Table: formation energy and mean nearest-neighbour distance for crystals of space group Pm-3m

The table lists 8 crystals of space group Pm-3m. For each, the formation energy and mean nearest-neighbour distance come from LAK calculations run in VASP.

| crystal | formation energy (eV/atom) | mean nearest-neighbour distance (Å) |
|---|---|---|
| Ca3AsBr3 | -2.095 | 2.9787 |
| ZrHf3N4 | -1.807 | 2.2834 |
| Li4IBr3 | -1.729 | 2.8471 |
| Ca3PbO | -1.681 | 2.6481 |
| MgPb3S4 | -0.833 | 2.9738 |
| TaNb3C4 | -0.650 | 2.2536 |
| Pb4Te3Se | -0.526 | 3.3040 |
| Al4PN3 | -0.526 | 2.1803 |

For this set, the mean nearest-neighbour distance and the formation energy appear unrelated. Of the crystals in the table, Pb4Te3Se has the largest mean nearest-neighbour distance, 3.3040 Å, and Al4PN3 the smallest mean nearest-neighbour distance, 2.1803 Å.